Maximum atomic spin moment, volume per atom and formation energy for a set of crystals of space group Pmc2_1

For 17 crystals of space group Pmc2_1 we tabulate the maximum atomic spin moment, volume per atom and formation energy. These are computed results, obtained with PBE+U using VASP. The mean atomic mass is simply read off from the formula of each crystal, not obtained from the calculations.

```
crystal     max. spin moment of an atom (μB)  volume per atom (Å³)  mean atomic mass (u)  formation energy (eV/atom)
ScCoBO4                                 2.73                  10.6                  25.5                       −2.81
RbVF5                                   0.99                  17.1                  33.1                       −3.17
Rb2MnCrF10                              2.95                  16.8                  33.4                       −2.83
MnAgSnO4                                3.92                  13.2                  49.4                       −1.61
CsCrF5                                  2.02                  18.6                  40.0                       −2.91
CsVF5                                   0.98                  18.9                  39.8                       −3.18
KVF5                                    0.99                  15.9                  26.4                       −3.15
Ti2CdFeO6                               3.75                  10.9                  36.0                       −2.64
VTl5F9                                  0.99                  20.5                  82.9                       −2.42
SrLaFe2O5                               4.20                  14.0                  46.5                       −2.58
NaCrF5                                  2.03                  14.7                  24.3                       −2.79
FeNi3Si2O8                              3.75                  10.7                  29.7                       −2.18
RbMnF5                                  2.96                  16.6                  33.6                       −2.78
CsRbMn2F10                              2.96                  17.6                  37.0                       −2.79
Cr2CdFeO6                               4.25                  10.6                  36.8                       −1.80
Cd3FeGe2O8                              3.76                  13.7                  47.6                       −1.77
Eu2Zn3Sn                                6.75                  24.9                 103.1                       −0.40
```

For the maximum atomic spin moment, the extremes are Eu2Zn3Sn (6.75 μB) and CsVF5 (0.98 μB), the former being the largest and the latter the smallest. As a general trend, a crystal with a higher formation energy tends to have a larger maximum atomic spin moment too. The trend does not hold for VTl5F9 and Rb2MnCrF10. Although the formation energy of VTl5F9 is higher (−2.42 eV/atom against −2.83 eV/atom), its maximum atomic spin moment of 0.99 μB is smaller than the 2.95 μB of Rb2MnCrF10. Averaged over the 4 crystals that contain vanadium, the maximum atomic spin moment is 0.99 μB. For the remaining crystals it is 3.54 μB.